## Calculated formation energy, lattice parameter c, volume per atom and density of crystals of space group Cm that contain nitrogen

None of the numbers below were measured. The formation energy, lattice parameter c, volume per atom and density of these 6 crystals of space group Cm that contain nitrogen were calculated with PW91 in SIESTA 5.4.2.

| crystal | formation energy (eV/atom) | c (Å) | volume per atom (Å³) | density (g/cm³) |
|---|---|---|---|---|
| Zr3Hf3N4 | −1.5596 | 5.5702 | 14.384 | 10.0 |
| Zr3Hf2TiN4 | −1.5645 | 5.5111 | 13.978 | 8.7 |
| Zr3HfTi2N4 | −1.5401 | 5.4512 | 13.556 | 7.4 |
| Zr3Ti3N4 | −1.5496 | 5.4419 | 13.193 | 6.0 |
| ZrTi7N4 | −1.4710 | 5.0267 | 12.959 | 5.2 |
| Ti3VC2N2 | −1.3633 | 5.2102 | 9.676 | 5.3 |

No crystal in the table exceeds the formation energy of Ti3VC2N2, at −1.3633 eV/atom, and none falls below that of Zr3Hf2TiN4, at −1.5645 eV/atom. Here formation energy and volume per atom pull in opposite directions. Where the formation energy is higher, the volume per atom is usually smaller. The trend does not hold for Zr3Hf3N4 and Zr3Hf2TiN4. With −1.5596 eV/atom against −1.5645 eV/atom, Zr3Hf3N4 is the one whose formation energy is higher, but its volume per atom is larger (14.384 Å³ against 13.978 Å³).